Crystals of three elements, calculated mean nearest-neighbour distance, minimum direct gap and density

Calculated values of mean nearest-neighbour distance, minimum direct gap and density for 8 crystals of three elements follow. Method: LDA. Program: SIESTA.

```
crystal           mean nearest-neighbour distance (Å)  minimum direct gap (eV)  density (g/cm³)
Cd4HgTe5 (Imm2)                                2.7641                     0.43            6.554
NaZnAs (P4/nmm)                                2.6891                     0.57            4.774
Sn2IF3 (Cmcm)                                  2.4012                     2.34            5.607
CaCN2 (P6_3/mmc)                               1.5371                     3.48            2.412
GeSnO4 (I4_1/a)                                1.8469                     1.07            6.867
GaInSe2 (P3m1)                                 2.5429                     0.32            5.454
NaZnF3 (Pnma)                                  2.0460                     4.16            4.374
GeSnO4 (Cmmm)                                  1.9285                     0.65            6.558
```

The mean nearest-neighbour distance is largest for Cd4HgTe5 and smallest for CaCN2, at 2.7641 Å and 1.5371 Å. As a rule, the minimum direct gap is smaller where the mean nearest-neighbour distance is larger. Sn2IF3 and GeSnO4 (Cmmm) run against the tendency. Sn2IF3 has the larger mean nearest-neighbour distance, 2.4012 Å against 1.9285 Å, yet the larger minimum direct gap, 2.34 eV against 0.65 eV.